## Crystals that contain indium: lattice thermal conductivity at 300 K, estimated Vickers hardness and elastic constant C44

This table contains 11 crystals that contain indium and their lattice thermal conductivity at 300 K, estimated Vickers hardness and elastic constant C44, each calculated with PET-OMat-S+D3(BJ) in UPET.

```
crystal,structure,lattice thermal conductivity at 300 K (W/(m K)),estimated Vickers hardness (GPa),C44 (GPa)
Ga4In3Sb7,R3m,6.5,3.2,18.6
AlGaIn2P4,P-4m2,35.1,5.6,49.0
In7Sb3As4,R3m,5.3,2.9,16.5
InP,zinc blende,66.3,4.5,41.1
AlGaIn2Sb4,P-4m2,9.4,3.2,29.1
Ga4In3As7,R3m,11.6,4.4,25.1
AlInAs2,P-4m2,20.4,4.6,40.8
Al2InAsP2,I-4m2,27.7,5.6,49.6
AlGaIn2As4,P-4m2,15.6,4.5,39.5
Ga3InSb4,P-43m,11.8,3.8,32.8
Ga4In2Sb3As3,P3m1,11.4,4.2,24.3
```

Where the lattice thermal conductivity at 300 K is higher, the elastic constant C44 is usually higher as well. The tendency does not hold for InP and Al2InAsP2. The lattice thermal conductivity at 300 K of InP is higher, 66.3 W/(m K) against 27.7 W/(m K), but its elastic constant C44, 41.1 GPa, is lower than that of Al2InAsP2, 49.6 GPa. At 49.6 GPa, the elastic constant C44 of Al2InAsP2 is the highest in the set. That of In7Sb3As4, 16.5 GPa, is the lowest. Moving down the group in the series AlGaIn2P4 49.0 GPa, AlGaIn2As4 39.5 GPa, AlGaIn2Sb4 29.1 GPa, the elastic constant C44 drops at each step. Crystals that contain phosphorus, 3 in number, average an elastic constant C44 of 46.6 GPa. The rest average 28.3 GPa.

Some of these crystals exist only on paper, and calculations of this type do not tell whether all of them can be made.